# Carbon vacancies compared by maximum shift of a host atom and outward shift of the neighbours

This table holds 17 carbon vacancies. Each row gives the maximum shift of a host atom and outward shift of the neighbours, calculated with GFN1-xTB in tblite 0.8.0.

| crystal | crystal structure | defect | max. shift of a host atom (Å) | mean outward shift of neighbours (Å) |
|---|---|---|---|---|
| TiSi4C5 | R3m | C vacancy (site 5 of 5), cell of 39 atoms | 0.15 | -0.062 |
| V3CN2 | P-3m1 | C vacancy, cell of 23 atoms | 0.10 | -0.100 |
| Ti3CN2 | Immm | C vacancy, cell of 29 atoms | 0.04 | -0.037 |
| TiVC2 | P4/mmm | C vacancy (next to 4 Ti and 2 V), cell of 31 atoms | 0.02 | -0.004 |
| TaSi4C5 | P3m1 | C vacancy (site 1 of 5), cell of 39 atoms | 0.31 | -0.062 |
| NbSi3C4 | P3m1 | C vacancy (site 1 of 4), cell of 31 atoms | 0.05 | -0.004 |
| Si5SnC6 | Cm | C vacancy (site 3 of 6), cell of 35 atoms | 0.69 | -0.153 |
| Si3Ge3SnC | Pmm2 | C vacancy, cell of 31 atoms | 0.55 | -0.091 |
| Ti4C3N | R-3m | C vacancy (site 2 of 2), cell of 31 atoms | 0.02 | 0.006 |
| TiC | rock salt | C vacancy, cell of 31 atoms | 0.02 | 0.025 |
| Ti5C2N3 | C2/m | C vacancy, cell of 29 atoms | 0.05 | -0.026 |
| SiC4 | R3m | C vacancy (site 4 of 8), cell of 39 atoms | 0.21 | 0.154 |
| Si7SnC8 | Cm | C vacancy (site 5 of 8), cell of 31 atoms | 0.42 | -0.093 |
| Ti2CN | P-3m1 | C vacancy (site 2 of 2), cell of 47 atoms | 0.02 | -0.002 |
| TaSi3C4 | P3m1 | C vacancy (site 1 of 4), cell of 31 atoms | 0.31 | -0.063 |
| HfTi3C2N2 | Pmm2 | C vacancy (next to 6 Ti), cell of 31 atoms | 0.05 | -0.025 |
| Si2GeC | P3m1 | C vacancy, +2% biaxial strain in the (0001) plane, cell of 35 atoms | 1.34 | -0.273 |

The outward shift of the neighbours ranges from -0.273 Å for the C vacancy in Si2GeC to 0.154 Å for the C vacancy in SiC4. The maximum shift of a host atom and the outward shift of the neighbours tend to move in opposite directions. A larger maximum shift of a host atom usually goes with a smaller outward shift of the neighbours. An exception is the C vacancy in SiC4 against the C vacancy in Ti3CN2. Its maximum shift of a host atom is larger (0.21 Å against 0.04 Å), yet its outward shift of the neighbours is larger (0.154 Å against -0.037 Å). The C vacancy in TaSi4C5 and the C vacancy in V3CN2 give one more counterexample. Here the C vacancy in TaSi4C5 has the larger maximum shift of a host atom: 0.31 Å versus 0.10 Å. But the outward shift of the neighbours of the C vacancy in TaSi4C5 is -0.062 Å, and that value is larger than the -0.100 Å of the C vacancy in V3CN2.